Values: minimum direct gap, electron affinity, ionisation energy and mean nearest-neighbour distance of 10 films with (010) faces, obtained from PBE calculations run in VASP.

| crystal | crystal structure | film | minimum direct gap (eV) | electron affinity (eV) | ionisation energy (eV) | mean nearest-neighbour distance (Å) |
|---|---|---|---|---|---|---|
| HfSnO4(010) | P2_1/m | 5.2 Å | 1.665 | 4.57 | 6.14 | 2.03 |
| AlIn2As2P(010) | Cm | 6.3 Å | 0.979 | 4.58 | 5.20 | 2.48 |
| GaInN2(010) | Pmc2_1 | 5.9 Å | 0.928 | 4.28 | 5.15 | 1.98 |
| Al3Ga2Sb5(010) | Cm | 4.4 Å | 1.386 | 3.78 | 5.01 | 2.64 |
| AlBN2(010) | Cm | 4.1 Å | 1.435 | 3.57 | 4.84 | 1.57 |
| Pb6Se5S(010) | C2/m | 13.1 Å | 0.940 | 3.79 | 4.74 | 2.88 |
| Sb4Te5Se(010) | Cm | 6.3 Å | 0.522 | 4.21 | 4.72 | 2.79 |
| Mg3SnPb2Se6(010) | C2/m | 12.4 Å | 0.857 | 3.51 | 4.37 | 2.70 |
| Na2Te(010) | Pnma | 4.8 Å | 1.731 | 2.08 | 3.81 | 3.01 |
| LaSi(010) | Pnma | 4.0 Å | 0.423 | 2.34 | 2.62 | 2.69 |

- Where the ionisation energy is higher, the mean nearest-neighbour distance tends to be smaller.
- The trend fails for AlIn2As2P(010) against AlBN2(010). With the higher ionisation energy (5.20 eV against 4.84 eV), AlIn2As2P(010) has the larger mean nearest-neighbour distance (2.48 Å against 1.57 Å).
- Pb6Se5S(010) and LaSi(010) form one more exception, as Pb6Se5S(010) has the higher ionisation energy of the two (4.74 eV and 2.62 eV) but a larger mean nearest-neighbour distance (2.88 Å and 2.69 Å).
- The mean nearest-neighbour distance ranges from 1.57 Å for AlBN2(010) to 3.01 Å for Na2Te(010).